The table below lists outward shift of the neighbours, maximum gap near the Fermi level and defect formation energy for 16 point defects in crystals that contain selenium, all calculated with r2SCAN+D3(BJ) in the unnamed plane-wave code.

\begin{tabular}{lrrrrr}
\hline
crystal & crystal structure & defect & mean outward shift of neighbours (Å) & max. gap near the Fermi level (eV) & defect formation energy (eV) \\
\hline
ZrSeS & P3m1 & S-on-Se antisite (site 1 of 3), cell of 36 atoms & -0.03 & 0.673 & -0.5 \\
HfSn2SeS5 & P3m1 & S-on-Se antisite, cell of 36 atoms & -0.02 & 1.248 & -0.3 \\
ZrHf2Se6 & C2/m & Zr-on-Hf antisite, cell of 27 atoms & 0.02 & 0.695 & -0.1 \\
SnSeS & P-3m1 & Se-on-S antisite, cell of 24 atoms & 0.02 & 1.204 & 0.2 \\
MoSeS & Pnma & Se-on-S antisite, cell of 24 atoms & 0.02 & 0.992 & 0.5 \\
Zr2SeS3 & P3m1 & Se-on-S antisite (site 3 of 3), cell of 54 atoms & 0.03 & 0.828 & 0.5 \\
Bi3Sb3Te5Se4 & Cm & Bi-on-Te antisite (next to 1 Bi and 2 Sb), cell of 30 atoms & -0.15 & 0.326 & 0.7 \\
Bi2Sb2Te3Se3 & R3m & Sb vacancy (site 2 of 2), cell of 29 atoms & 0.02 & 0.643 & 2.3 \\
Sn2SeS3 & P-3m1 & Se-on-Sn antisite (next to 4 S and 2 Se), cell of 36 atoms & -0.03 & 1.470 & 2.4 \\
Bi2SeO5 & Aem2 & O vacancy (site 5 of 6), cell of 31 atoms & -0.19 & 2.046 & 2.6 \\
NaLiAl2Se4 & C222\_1 & Na vacancy, cell of 31 atoms & -0.11 & 3.267 & 3.5 \\
Ga8Se5S3 & P3m1 & Ga vacancy (site 1 of 8), cell of 47 atoms & 0.02 & 1.216 & 3.6 \\
Al3Ga5Se4S4 & P3m1 & S vacancy (site 2 of 4), cell of 47 atoms & -0.25 & 0.874 & 3.7 \\
Zr2TiSe4S2 & P3m1 & Se vacancy (site 4 of 4), cell of 35 atoms & 0.02 & 0.314 & 3.7 \\
WSeS & P-6m2 & S vacancy (site 1 of 2), cell of 47 atoms & -0.05 & 0.431 & 3.8 \\
W2MoSeS5 & – & W vacancy (next to 5 S and 1 Se), sheet, cell of 26 atoms & 0.02 & 0.643 & 6.7 \\
\hline
\end{tabular}

Of all entries, the Na vacancy in NaLiAl2Se4 has the largest maximum gap near the Fermi level, at 3.267 eV, and the Se vacancy in Zr2TiSe4S2 the smallest, at 0.314 eV. There is no obvious pattern linking the outward shift of the neighbours to the maximum gap near the Fermi level in these results.

The defects are neutral, and their energies are for atoms exchanged with the pure elements.